Crystals that contain nitrogen compared by density and volume per atom

We calculated the density and volume per atom of 10 crystals that contain nitrogen. The method was PBE, and the runs were done in VASP. Keep in mind that the mean atomic mass is not computed. It is fixed by the formula.

| crystal | structure | density (g/cm³) | mean atomic mass (u) | volume per atom (Å³) |
|---|---|---|---|---|
| Be2WN3 | P4mm | 7.31 | 41 | 9.23 |
| Hf2NO | P4/mmm | 13.73 | 97 | 11.70 |
| Zr3AlN4 | P3m1 | 6.09 | 45 | 12.16 |
| LuSc2N3 | P6/mmm | 6.52 | 51 | 13.03 |
| Ge2N | P4_2/nmc | 5.48 | 53 | 16.09 |
| Na2N | I4/mcm | 2.04 | 20 | 16.31 |
| AlGaN | P4/mmm | 3.33 | 37 | 18.41 |
| Mg3Sn3N | P6_3/mcm | 4.48 | 63 | 23.44 |
| Ga5N | F-43m | 4.24 | 60 | 23.65 |
| KZrN | P4/mmm | 3.22 | 48 | 24.83 |

KZrN has the largest volume per atom here, 24.83 Å³. Be2WN3 has the smallest, 9.23 Å³. Put the density next to the volume per atom. Where the density is higher, the volume per atom is mostly smaller. Ga5N and Na2N break the pattern. The density of Ga5N is higher: 4.24 g/cm³ against 2.04 g/cm³. But its volume per atom is larger: 23.65 Å³ against 16.31 Å³. Here Ga5N beats Na2N in density. Its volume per atom is larger, so that cannot be it. Its atoms are heavier, at 60 u on average against 20 u. Since density is mean atomic mass over volume per atom, that settles it. One thing to remember: PBE usually gives slightly larger volumes than measured. The densities then come out slightly low.